Calculated values (PW91, Quantum ESPRESSO 7.5) of the band gap and effective hole mass are tabulated for 11 crystals of four elements. Geometries: relaxed earlier with PBE. The mean atomic mass requires no calculation beyond the formula.

| crystal | mean atomic mass (u) | band gap (eV) | hole mass (mₑ) |
|---|---|---|---|
| LaScAl2O6 (P-3m1) | 33.4 | 3.542 | 1.76 |
| Y3Sc2GaN6 (P3m1) | 42.5 | 0.393 | 0.53 |
| Zn3GaInO6 (R3m) | 43.3 | 0.982 | 0.92 |
| ScInCu2O4 (P-3m1) | 43.9 | 0.617 | 2.88 |
| Zr2HfTiO8 (Cm) | 44.7 | 2.857 | 3.50 |
| AlAgSeS (Cc) | 61.5 | 1.417 | 0.49 |
| ZnBeTeSe (P3m1) | 70.2 | 1.270 | 0.32 |
| NbAu3SeS3 (R3m) | 107.4 | 0.427 | 0.51 |
| NbAu3Se2S2 (Cmm2) | 113.2 | 0.413 | 0.48 |
| NbAu3Se3S (R3m) | 119.1 | 0.404 | 0.46 |
| ZnPbTeSe (P3m1) | 119.8 | 0.734 | 0.39 |

Crystals with a higher mean atomic mass mostly have a smaller effective hole mass. Zr2HfTiO8 and Y3Sc2GaN6 run against this. Zr2HfTiO8 has the higher mean atomic mass (44.7 u against 42.5 u), but its effective hole mass, 3.50 mₑ, is larger than the 0.53 mₑ of Y3Sc2GaN6. The effective hole mass of Zr2HfTiO8, 3.50 mₑ, is the largest effective hole mass in the table. At the other end stands ZnBeTeSe with 0.32 mₑ.